# Computed formation energy, density and volume per atom for crystals that contain silicon

For this table we took 9 crystals that contain silicon and ran PBEsol calculations in VASP to get their formation energy, density and volume per atom. The mean atomic mass column came from the formulas, not from the calculations.

| crystal | formation energy (eV/atom) | density (g/cm³) | mean atomic mass (u) | volume per atom (Å³) |
|---|---|---|---|---|
| MgSiGe (R3m) | -0.0156 | 3.484 | 41.67 | 19.86 |
| Ti3NiSi4 (Pm) | -0.6304 | 4.751 | 39.33 | 13.75 |
| Co2PtRuSi8 (P2/m) | -0.5018 | 6.374 | 53.22 | 13.87 |
| WMo3Si8 (C2/m) | -0.5653 | 7.239 | 58.03 | 13.31 |
| NiPdSi (P-62m) | -0.6982 | 8.689 | 64.40 | 12.31 |
| HfCoNiSi2 (Cccm) | -0.8285 | 8.947 | 70.46 | 13.08 |
| Pt2Si3 (P6_3/mmc) | -0.5919 | 9.972 | 94.88 | 15.80 |
| Au3SiSn3 (Cm) | -0.1100 | 10.446 | 139.30 | 22.14 |
| Ta4V6GaSi (P-3m1) | -0.2811 | 10.800 | 93.94 | 14.44 |

There was a rough trend: a higher formation energy tended to come with a larger volume per atom. Take Co2PtRuSi8 and Pt2Si3. Co2PtRuSi8 had a higher formation energy (-0.5018 eV/atom vs. -0.5919 eV/atom) but a smaller volume per atom (13.87 Å³ vs. 15.80 Å³), which went against the trend. For formation energy, the range ran from -0.8285 eV/atom for HfCoNiSi2 up to -0.0156 eV/atom for MgSiGe.